Results for crystals of space group P3m1 that contain iodine: formation energy and band gap

All values below come from PBE calculations in Quantum ESPRESSO 7.5 and give the formation energy and band gap of 7 crystals of space group P3m1 that contain iodine.

| crystal | formation energy (eV/atom) | band gap (eV) |
|---|---|---|
| Mg2PI | -0.8227 | 2.00 |
| Cs3SbAsI9 | -0.9972 | 1.56 |
| CuAuI2 | -0.1228 | 0.28 |
| MnCdAsI | -0.0788 | 0.00 |
| CoNiPI | 0.0293 | 0.00 |
| Mn2Cd2AsPI2 | -0.0784 | 0.00 |
| MnCdPI | -0.0781 | 0.00 |

A higher formation energy mostly comes with a smaller band gap. Exceptions exist, among them Mg2PI and Cs3SbAsI9. The formation energy of Mg2PI is higher (-0.8227 eV/atom versus -0.9972 eV/atom), while its band gap is larger (2.00 eV versus 1.56 eV).